**Crystals of two elements, calculated volumes per atom**

Set: 16 crystals of two elements. Quantities: volumes per atom. Source: MACE-MPA-0 calculations in MACE. The column of mean atomic mass needs no calculation. The formula fixes it.

```
crystal,structure,mean atomic mass (u),volume per atom (Å³)
Be2C,antifluorite,10,6.466
Li4Mg,C2/m,10,20.410
Mg3Sc,Imm2,29,23.419
Al5Co2,C2/m,36,13.159
AlCo3,Fm-3m,51,11.518
Sc5Ga3,P6_3/mcm,54,21.320
KBr,rock salt,60,37.500
ZrTi,C2/m,70,20.294
AlCd,Fd-3m,70,20.582
MnMo,Cmmm,75,13.749
Co3W,P6_3/mmc,90,11.575
SiSn3,P-4m2,96,31.070
WMo2,CdI2 type,125,15.799
Hf2Si,I4/mcm,128,18.659
ZrAu4,Pnma,176,18.482
ReW,CsCl type,185,15.394
```

In this set, the mean atomic mass does not follow the volume per atom.